Results for crystals of space group P-3m1, Debye temperature, elastic constant C13 and elastic constant C12

For 6 crystals of space group P-3m1, Debye temperature, elastic constant C13 and elastic constant C12 were computed with r2SCAN+rVV10, using the unnamed plane-wave code, and are collected below. Unlike the other columns, the mean atomic mass was not obtained from the calculations. It follows from the formula.

| crystal | elastic Debye temperature (K) | mean atomic mass (u) | C13 (GPa) | C12 (GPa) |
|---|---|---|---|---|
| YSc2N3 | 784 | 37 | 93 | 101 |
| AlGaCu2O4 | 557 | 36 | 104 | 90 |
| YGa2N3 | 549 | 45 | 98 | 144 |
| ScAlCu2O4 | 525 | 33 | 108 | 84 |
| YIn2N3 | 510 | 60 | 97 | 114 |
| AlInCu2O4 | 438 | 42 | 114 | 93 |

Sorting by elastic constant C12 roughly sorts by mean atomic mass as well, with a higher elastic constant C12 usually meaning a higher mean atomic mass. Compared with AlInCu2O4, YSc2N3 has a higher elastic constant C12, 101 GPa against 93 GPa, and nevertheless a lower mean atomic mass, 37 u against 42 u.

Among the 3 crystals that contain oxygen, the mean elastic constant C12 comes to 89 GPa, while the others have a mean of 120 GPa. Range of elastic constant C12: from 84 GPa for ScAlCu2O4 up to 144 GPa for YGa2N3.